Table of mean nearest-neighbour distance and density for crystals of two elements

Below you find the mean nearest-neighbour distance and density for 12 crystals of two elements. The numbers are calculated values. We used CHGNet 0.3.0 in the chgnet package. No calculation is behind the mean atomic mass. You can read it off the formula.

\begin{tabular}{lrrr}
\hline
crystal & mean nearest-neighbour distance (Å) & mean atomic mass (u) & density (g/cm³) \\
\hline
VSi2 (I4/mmm) & 2.556 & 35.7 & 4.671 \\
FeNi (P4/nmm) & 2.485 & 57.3 & 8.602 \\
Ga2S3 (Cc) & 2.268 & 47.1 & 3.445 \\
ZnS (NiAs type) & 2.560 & 48.7 & 4.821 \\
Be2C (antifluorite) & 1.876 & 10.0 & 2.455 \\
MgZr3 (Cu3Au type) & 3.172 & 74.5 & 5.483 \\
SnS (zinc blende) & 2.794 & 75.4 & 3.729 \\
WMo (Cmme) & 2.742 & 139.9 & 14.427 \\
WO3 (P4/nmm) & 1.883 & 58.0 & 6.651 \\
TiTa (Pmmn) & 2.856 & 114.4 & 10.646 \\
LiSc (P4/nmm) & 3.071 & 25.9 & 1.961 \\
FeNi (C2/m) & 2.487 & 57.3 & 8.493 \\
\hline
\end{tabular}

WMo has the highest density in the table, at 14.427 g/cm³. LiSc has the lowest density, at 1.961 g/cm³. Compare the mean atomic mass with the density. On the whole, a higher mean atomic mass comes with a higher density. Take SnS and FeNi (P4/nmm). The mean atomic mass of SnS is higher, 75.4 u against 57.3 u. But its density is lower, 3.729 g/cm³ against 8.602 g/cm³. Although SnS has the heavier atoms, FeNi (P4/nmm) is denser. What decides it is the volume per atom, 33.570 Å³ in SnS against 11.055 Å³ in FeNi (P4/nmm).